# Point defects in crystals that contain tellurium and their maximum atomic spin moment and substitution energy

Using VASP at the PBEsol level, we obtain the maximum atomic spin moment and substitution energy for 7 point defects in crystals that contain tellurium. The table below summarizes them.

| crystal | crystal structure | defect | max. spin moment of an atom (μB) | substitution energy (eV) |
|---|---|---|---|---|
| Mn2CrTe3 | C2/m | Bi-doped, cell of 24 atoms | 3.879 | 1.0 |
| Li2Cr3TeO8 | R-3m | Mn-doped, cell of 28 atoms | 3.580 | 0.9 |
| Cr2AgTe4 | spinel | Bi-doped, cell of 28 atoms | 2.954 | 0.7 |
| GaAgTe2 | I-42d | Co-doped, cell of 32 atoms | 1.520 | 1.5 |
| ScTe | NiAs type | Ti-doped, cell of 36 atoms | 0.919 | 1.2 |
| Ga2TeS2 | I4_1md | Sn-doped, cell of 30 atoms | 0.215 | 1.5 |
| Pb2TeS | R-3m | B-doped, cell of 28 atoms | 0.183 | 4.9 |

- For the substitution energy, B-doped Pb2TeS marks the upper end of the table at 4.9 eV, and Bi-doped Cr2AgTe4 marks the lower end at 0.7 eV.
- On the whole, the maximum atomic spin moment falls as the substitution energy rises, although the trend admits exceptions.
- Compare Bi-doped Mn2CrTe3 with Bi-doped Cr2AgTe4. The substitution energy of Bi-doped Mn2CrTe3 is higher (1.0 eV against 0.7 eV), while its maximum atomic spin moment is larger (3.879 μB against 2.954 μB).
- For the 3 crystals that contain chromium, the substitution energy averages 0.9 eV. The remaining crystals average 2.3 eV.

All defects here carry no charge. Their energies assume that atoms are exchanged with the pure elements.